We calculated the minimum direct gap, electron affinity and ionisation energy of 8 films that contain zinc with PBEsol+D3 in SIESTA 5.4.2 and give the results in the table. Before these calculations, the structures had been relaxed with PBE.

```
crystal	crystal structure	film	minimum direct gap (eV)	electron affinity (eV)	ionisation energy (eV)
MgZn3Se2S2(11-20)	P3m1	6.0 Å	2.695	3.201	5.90
MgZn4SeS4(11-20)	R3m	7.8 Å	2.798	3.289	6.09
MgZnO2(11-20)	P3m1	9.9 Å	2.075	3.475	5.55
ZnS(10-10)	P6_3mc	6.7 Å	2.404	3.668	6.07
ZnCdO2(11-20)	R3m	5.1 Å	1.230	4.266	5.43
Zn3CdO4(11-20)	P3m1	6.7 Å	1.236	4.519	5.76
Zn2CdO3(11-20)	P3m1	8.4 Å	0.965	4.754	5.72
ZnO(10-10)	wurtzite	11.4 Å	1.083	4.803	5.89
```

No crystal here has an ionisation energy above that of MgZn4SeS4(11-20), which is 6.09 eV, and none has one below that of ZnCdO2(11-20), which is 5.43 eV. On the whole, the ionisation energy rises with the minimum direct gap: where the minimum direct gap is larger, the ionisation energy tends to be higher too. Compare MgZnO2(11-20) and ZnO(10-10): the minimum direct gap is 2.075 eV for MgZnO2(11-20) and 1.083 eV for ZnO(10-10), while the ionisation energy is 5.55 eV and 5.89 eV. So here the larger minimum direct gap goes with the lower ionisation energy.